**Density, lattice parameter c and lattice parameter b for a set of crystals of space group C2/c that contain oxygen**

Calculations with PBEsol in ABINIT 10.8.3 gave the density, lattice parameter c and lattice parameter b of 6 crystals of space group C2/c that contain oxygen, which are collected in this table. Unlike the other columns, the mean atomic mass followed directly from the chemical formula.

| crystal | density (g/cm³) | mean atomic mass (u) | c (Å) | b (Å) |
|---|---|---|---|---|
| LiMgBO3 | 2.764 | 15.01 | 5.39 | 9.0638 |
| NaMgBO3 | 2.944 | 17.68 | 5.52 | 8.8126 |
| YTaO4 | 7.677 | 55.64 | 5.03 | 10.8882 |
| YBiO4 | 7.656 | 60.31 | 5.24 | 11.0499 |
| LaBiO4 | 7.764 | 68.65 | 5.33 | 11.4915 |
| LuBiO4 | 9.816 | 74.66 | 5.21 | 10.9250 |

Of the crystals in the table, NaMgBO3 had the largest lattice parameter c, at 5.52 Å, and YTaO4 the smallest, at 5.03 Å. Where the density was higher, the lattice parameter c was usually smaller. One counterexample was NaMgBO3, whose density of 2.944 g/cm³ was higher than that of LiMgBO3, at 2.764 g/cm³. Its lattice parameter c, 5.52 Å, was nevertheless larger than the 5.39 Å found for LiMgBO3.